**The elastic constant C44, elastic constant C12 and maximum zone-centre phonon frequency without LO shift of crystals of four elements**

Each row of the table is one of 12 crystals of four elements, with its elastic constant C44, elastic constant C12 and maximum zone-centre phonon frequency without LO shift as obtained from PET-OMAD-S calculations in UPET.

```
crystal	C44 (GPa)	C12 (GPa)	max. phonon at Γ, no LO shift (cm⁻¹)
AgSbTeSe (R3m)	26.40	47.24	153
Pb4TeSeS2 (R3m)	43.46	25.76	206
Cs2InAgCl6 (Fm-3m)	11.24	22.70	272
Zn2Hg2SeS3 (P3m1)	19.54	45.85	310
Zn2Cd4Se3S3 (P3m1)	16.24	46.27	316
Zn2Cd4TeS5 (P3m1)	15.62	45.42	323
Cs2TaBiS6 (Fm-3m)	7.57	17.05	409
CaLi2PbO4 (I-42m)	27.37	49.69	536
Hf2Be2AlSb (P-6m2)	95.48	72.72	609
Al6Sb2P3N (P3m1)	23.21	97.85	693
Ta3VMoC5 (R3m)	200.70	186.04	695
Al6AsPN4 (P3m1)	29.77	70.92	763
```

As a general tendency, the elastic constant C44 and the elastic constant C12 rise together: crystals whose elastic constant C44 is higher usually have a higher elastic constant C12. This does not hold for Pb4TeSeS2 and Al6Sb2P3N. Although Pb4TeSeS2 has the higher elastic constant C44 of the two (43.46 GPa against 23.21 GPa), its elastic constant C12 is lower, at 25.76 GPa against 97.85 GPa. The two ends of the elastic constant C44 column are Ta3VMoC5, whose value of 200.70 GPa is the highest, and Cs2TaBiS6, whose value of 7.57 GPa is the lowest.